### Results for crystals of space group Pm: minimum direct gap and effective hole mass

The table lists the minimum direct gap and effective hole mass of 14 crystals of space group Pm, calculated with PBEsol in the unnamed code.

<table>
<tr><th>crystal</th><th>minimum direct gap (eV)</th><th>hole mass (mₑ)</th></tr>
<tr><td>YMgGaSnN4</td><td>0.887</td><td>2.4</td></tr>
<tr><td>Si7PbC8</td><td>0.932</td><td>0.6</td></tr>
<tr><td>Nb3Al3N8</td><td>1.113</td><td>1.6</td></tr>
<tr><td>In4SeS3</td><td>1.344</td><td>0.3</td></tr>
<tr><td>TaVO5</td><td>1.404</td><td>2.0</td></tr>
<tr><td>Sc3AlN4</td><td>1.546</td><td>0.4</td></tr>
<tr><td>Mg3CdO4</td><td>1.728</td><td>1.2</td></tr>
<tr><td>HfSiSn2O8</td><td>1.915</td><td>1.7</td></tr>
<tr><td>Ga4SeS3</td><td>1.936</td><td>0.6</td></tr>
<tr><td>HfTiSi4N8</td><td>2.190</td><td>1.3</td></tr>
<tr><td>Si2Ge3SnN8</td><td>2.233</td><td>1.4</td></tr>
<tr><td>Ga3AlN4</td><td>2.359</td><td>0.6</td></tr>
<tr><td>Zr2HfSiO8</td><td>2.763</td><td>2.1</td></tr>
<tr><td>HfSi4GeN8</td><td>2.887</td><td>1.2</td></tr>
</table>

At the ends of the range of the minimum direct gap stand HfSi4GeN8 (2.887 eV) and YMgGaSnN4 (0.887 eV). A clear connection between the minimum direct gap and the effective hole mass is not apparent in these data.